Computed density and mean nearest-neighbour distance of crystals that contain fluorine

The density and mean nearest-neighbour distance given here for 8 crystals that contain fluorine were obtained by calculation, using SevenNet-l3i5 as implemented in SevenNet 0.13.0. The mean atomic mass needs no calculation. It is given by the formula of each crystal.

```
crystal	structure	mean atomic mass (u)	density (g/cm³)	mean nearest-neighbour distance (Å)
Rb2MnHgF6	Fm-3m	54	5.07	2.35
K4ZrHfF12	C2	36	3.99	2.24
BaSnF6	R-3m	46	4.82	2.11
CoNiF4	Cmmm	32	4.53	2.03
AlTlF4	P4/mmm	51	5.76	2.01
HfNiF6	Fm-3m	44	4.44	2.01
Fe4O3F5	Amm2	31	4.28	1.99
TiF3	ReO3 type	26	2.83	1.97
```

In most cases, a crystal whose mean atomic mass is higher also has a mean nearest-neighbour distance that is larger, although there are exceptions. Not every pair follows the trend. AlTlF4, whose mean atomic mass is higher than that of K4ZrHfF12 (51 u versus 36 u), has a mean nearest-neighbour distance of 2.01 Å, which is smaller than the 2.24 Å found for K4ZrHfF12. The mean nearest-neighbour distance ranges from 1.97 Å for TiF3 to 2.35 Å for Rb2MnHgF6.